Using LDA as implemented in CP2K, we computed the band gap, mean nearest-neighbour distance and layer spacing of 18 sheets that contain indium. The table below summarizes these values.

\begin{tabular}{lrrrr}
\hline
crystal & form & band gap (eV) & mean nearest-neighbour distance (Å) & layer spacing (Å) \\
\hline
InPN2 & turned 180°, N over N & 0.000 & 1.791 & 7.16 \\
YInCl2 & turned 180°, Cl over Cl & 0.000 & 2.697 & 9.29 \\
InSbTe3 & 2 layers & 0.000 & 2.956 & 9.78 \\
In2GeTe4 & 2 layers & 0.000 & 2.871 & 13.29 \\
InSbTe2Se & 3 layers & 0.000 & 2.888 & 9.52 \\
InGeSbTe4 & 2 layers & 0.000 & 2.924 & 13.19 \\
In3Te4 & 2 layers & 0.000 & 2.911 & 13.29 \\
ZnIn2S4 & 2 layers & 0.000 & 2.414 & 12.17 \\
GaInTeSe & 4 layers & 0.276 & 2.605 & 8.23 \\
InSbSe3 & 2 layers & 0.381 & 2.744 & 9.12 \\
In2TeSe & 3 layers & 0.525 & 2.717 & 8.40 \\
InTe & 3 layers & 0.707 & 2.785 & 8.67 \\
GaInTe2 & turned 180°, Te over In & 0.774 & 2.659 & 8.57 \\
Ga5InTe6 & 2 layers & 0.840 & 2.555 & 8.37 \\
GaInSe2 & parallel, Se over Ga & 0.998 & 2.536 & 8.10 \\
GaInS2 & 3 layers & 1.007 & 2.413 & 7.75 \\
In2SeS & parallel, S over In & 1.107 & 2.565 & 8.06 \\
InSe & turned 180°, Se over Se & 1.203 & 2.625 & 9.05 \\
\hline
\end{tabular}

In general, the layer spacing is larger where the mean nearest-neighbour distance is larger, although the trend is not strict. An exception is In2TeSe: its mean nearest-neighbour distance is larger than that of ZnIn2S4 (2.717 Å against 2.414 Å), yet its layer spacing is smaller (8.40 Å against 12.17 Å). The mean nearest-neighbour distance of InSbTe3 (2.956 Å) is close to that of In3Te4 (2.911 Å), whereas their layer spacing is clearly different (9.78 Å and 13.29 Å). Of the entries, 5 crystals contain gallium, and their mean layer spacing is 8.20 Å, whereas the remaining crystals average 10.08 Å.